### Computed change in volume per atom and distance to the site's neighbours for a set of point defects in crystals that contain aluminium

For 10 point defects in crystals that contain aluminium, the change in volume per atom and distance to the site's neighbours were calculated with PBEsol in VASP 6.6.1, and the table gathers the results.

\begin{tabular}{lrrrr}
\hline
crystal & crystal structure & defect & change in volume (\%) & mean distance to neighbours (Å) \\
\hline
BaAlAgH6 & F-43m & Ga-doped, cell of 36 atoms & -0.20 & 1.822 \\
AlGaCu2O4 & P-3m1 & Zn-doped, cell of 32 atoms & 1.05 & 1.951 \\
AlInO3 & R32 & 12.5\% Sn & 0.83 & 2.129 \\
ScAlGaN3 & P3m1 & Pb-doped, cell of 24 atoms & 3.85 & 2.325 \\
AlGa7As5P3 & Pm & 14.3\% Si & -0.19 & 2.398 \\
Al5Ga3P8 & P3m1 & Si-doped, cell of 32 atoms & 0.62 & 2.410 \\
Al2CdS4 & spinel & 12.5\% As & 2.44 & 2.511 \\
Al4Sb2AsP & R3m & Ge-doped, cell of 32 atoms & 0.42 & 2.539 \\
SrAl4 & I4/mmm & 2.78\% Ge & -0.32 & 2.629 \\
AlGa3Sb4 & Amm2 & Te-doped, cell of 32 atoms & 1.13 & 2.749 \\
\hline
\end{tabular}

Across the table, distances to the site's neighbours run from 1.822 Å for Ga-doped BaAlAgH6 to 2.749 Å for Te-doped AlGa3Sb4. There is no obvious trend linking distance to the site's neighbours to change in volume per atom among these crystals. The distance to the site's neighbours of Al2CdS4 with 12.5% As is 2.511 Å, almost that of Ge-doped Al4Sb2AsP, 2.539 Å. Their changes in volume per atom, 2.44 % and 0.42 %, are clearly apart.